A data brief on point defects in crystals that contain tungsten: distance to the site's neighbours and change in volume per atom

The table below gives the distance to the site's neighbours and change in volume per atom of 9 point defects in crystals that contain tungsten, calculated with PET-MAD-S 1.6 in UPET 0.3.1.

| crystal | crystal structure | defect | mean distance to neighbours (Å) | change in volume (%) |
|---|---|---|---|---|
| NbW2Mo | Pmmm | 12.5% Ta | 2.77 | 0.0 |
| WMoN2 | P6_3/mmc | 25% O | 2.39 | 20.4 |
| W2B | I4/mcm | 25% C | 2.37 | −1.0 |
| Nb4WCN4 | P3m1 | S-doped, cell of 40 atoms | 2.35 | 1.7 |
| NbW2C2N | P3m1 | S-doped, cell of 24 atoms | 2.34 | 3.3 |
| TiTaWN3 | P3m1 | O-doped, cell of 24 atoms | 2.23 | 0.0 |
| Ta2W3C2N3 | P3m1 | 16.7% H | 2.15 | −0.6 |
| Ru3WO8 | R-3 | 12.5% F | 2.11 | 1.9 |
| WSi3C4 | P3m1 | 16.7% Al | 1.98 | 2.0 |

Of all entries, WSi3C4 with 16.7% Al shows the smallest distance to the site's neighbours, 1.98 Å, while NbW2Mo with 12.5% Ta shows the largest, 2.77 Å. There is no clear connection between the change in volume per atom and the distance to the site's neighbours of these crystals. The 3 crystals that contain niobium have a mean distance to the site's neighbours of 2.49 Å, while the others have a mean of 2.21 Å.